**Point defects in crystals that contain gallium, defect formation energy and gap between filled and empty levels**

Below are the defect formation energy and gap between filled and empty levels for 20 point defects in crystals that contain gallium. I computed every value with r2SCAN in VASP 6.6.1.

```
crystal      crystal structure                                                       defect  defect formation energy (eV)  gap between filled and empty levels (eV)
AlGa3O6                     R3                   Ga vacancy (site 3 of 3), cell of 39 atoms                         9.630                                     0.303
Al4GaInN6                   Cm                   Al vacancy (site 1 of 4), cell of 23 atoms                         9.529                                     0.175
Mg2Al3GaO8                R-3m          O vacancy (next to 3 Al and 1 Mg), cell of 27 atoms                         7.374                                     2.696
AlGa2In3N6                  Cm                   Ga vacancy (site 2 of 2), cell of 35 atoms                         7.164                                     0.164
Li3Al2GaO6                C2/m                    O vacancy (site 2 of 2), cell of 47 atoms                         6.492                                     4.392
AlGa2N3                   Imm2          N vacancy (next to 1 Al and 3 Ga), cell of 29 atoms                         4.652                                     0.581
Sc3AlGaN5                   Cm          N vacancy (next to 1 Al and 5 Sc), cell of 29 atoms                         4.388                                     0.000
Ga5As3P2                  Imm2                                  P vacancy, cell of 29 atoms                         3.816                                     0.000
GaInAs2                  P-4m2                                 Ga vacancy, cell of 31 atoms                         3.781                                     0.000
Ga2In3As2P3                R3m         As vacancy (next to 3 Ga and 1 In), cell of 29 atoms                         3.537                                     0.000
GaIn5Se6                     –     Ga-on-Se antisite (site 5 of 6), sheet, cell of 36 atoms                         3.303                                     0.078
Sc2GaIn2N5                  Cm                             N interstitial, cell of 31 atoms                         2.928                                     0.772
GaInCu2Te4                 I-4                          Cu-on-Te antisite, cell of 32 atoms                         2.842                                     0.000
Ga2TeS2                 I4_1md                                  S vacancy, cell of 39 atoms                         2.583                                     1.845
Sc3Al2GaN6                  R3                          Ga-on-Sc antisite, cell of 24 atoms                         2.318                                     3.208
Al3Ga4Sb7                  R3m            Sb-on-Ga antisite (site 4 of 4), cell of 42 atoms                         2.102                                     0.000
Ga2InAs3                    Pm            As-on-Ga antisite (site 1 of 4), cell of 24 atoms                         2.099                                     0.000
Ga2In2Sb3As                 Cm  In-on-Ga antisite (next to 1 As and 3 Sb), cell of 32 atoms                         0.018                                     0.018
GaCuSiSe4                  I-4                            Li interstitial, cell of 36 atoms                        −0.204                                     0.000
AlGaIn2O6                P-6m2                          Ga-on-In antisite, cell of 30 atoms                        −0.268                                     2.349
```

The 4 crystals that contain oxygen have a mean gap between filled and empty levels of 2.435 eV, the others one of 0.428 eV. I checked whether the gap between filled and empty levels tracks the defect formation energy, and in this set it does not in any clear way.